## Calculated volume per atom, maximum zone-centre phonon frequency without LO shift and minimum optical phonon frequency of crystals of space group P-6m2 that contain carbon

9 crystals of space group P-6m2 that contain carbon are listed below with their volume per atom, maximum zone-centre phonon frequency without LO shift and minimum optical phonon frequency. All values were calculated with r2SCAN in the unnamed code.

| crystal | volume per atom (Å³) | max. phonon at Γ, no LO shift (cm⁻¹) | min. optical phonon at Γ (cm⁻¹) |
|---|---|---|---|
| LiIn2TlC2 | 18.3 | 1409.82 | 22.34 |
| ScIn3C3 | 17.9 | 530.34 | 56.50 |
| Ge3C | 17.4 | 783.33 | 57.25 |
| ScGa3C3 | 13.9 | 609.07 | 63.36 |
| ScAl3C3 | 13.4 | 726.92 | 108.97 |
| Mo2AlC | 13.1 | 645.72 | 181.64 |
| Mo2GeC | 12.9 | 569.00 | 182.15 |
| TiMoC2 | 11.9 | 698.15 | 285.63 |
| NbW2C3 | 10.8 | 714.03 | 132.92 |

For LiIn2TlC2 the volume per atom is 18.3 Å³, the largest volume per atom listed. For NbW2C3 it is 10.8 Å³, the smallest volume per atom listed. Where the minimum optical phonon frequency is higher, the volume per atom is usually smaller. Mo2GeC runs against this: its minimum optical phonon frequency is higher than that of NbW2C3 (182.15 cm⁻¹ against 132.92 cm⁻¹), yet its volume per atom is larger (12.9 Å³ against 10.8 Å³). Of the listed crystals, 3 contain molybdenum. Their mean volume per atom is 12.6 Å³, against 15.3 Å³ for the remainder. ScAl3C3 13.4 Å³, ScGa3C3 13.9 Å³, ScIn3C3 17.9 Å³: one element replaced down the group, the volume per atom up at each step.